Calculated mean nearest-neighbour distance, lattice parameter c and band gap of crystals of space group I4mm that contain oxygen

Below you will find 10 crystals of space group I4mm that contain oxygen, each with its mean nearest-neighbour distance, lattice parameter c and band gap. These numbers were calculated, not measured: the method is SCAN, and the program is VASP.

| crystal | mean nearest-neighbour distance (Å) | c (Å) | band gap (eV) |
|---|---|---|---|
| VWO5 | 1.8166 | 8.9261 | 0.0 |
| TiWO5 | 1.8427 | 9.1870 | 1.0 |
| WSnO5 | 1.8513 | 9.2661 | 2.5 |
| ZrWO5 | 1.8658 | 9.6836 | 1.8 |
| LaMgAlO4 | 1.8719 | 11.4741 | 3.2 |
| Ti2SnPbO6 | 1.9681 | 8.9992 | 1.5 |
| LaMgScO4 | 1.9782 | 11.8076 | 3.2 |
| LaLuMgO4 | 2.0438 | 12.0130 | 3.4 |
| LaYMgO4 | 2.0686 | 12.1448 | 3.2 |
| BaSrTi2O6 | 2.0931 | 7.9899 | 2.2 |

As a general tendency, the lattice parameter c is larger where the band gap is larger. BaSrTi2O6 and TiWO5 go against this. With 2.2 eV, BaSrTi2O6 has the larger band gap (for TiWO5 it is 1.0 eV), but the lattice parameter c of BaSrTi2O6, 7.9899 Å, is smaller than that of TiWO5, 9.1870 Å. The lattice parameter c runs from 7.9899 Å for BaSrTi2O6 up to 12.1448 Å for LaYMgO4.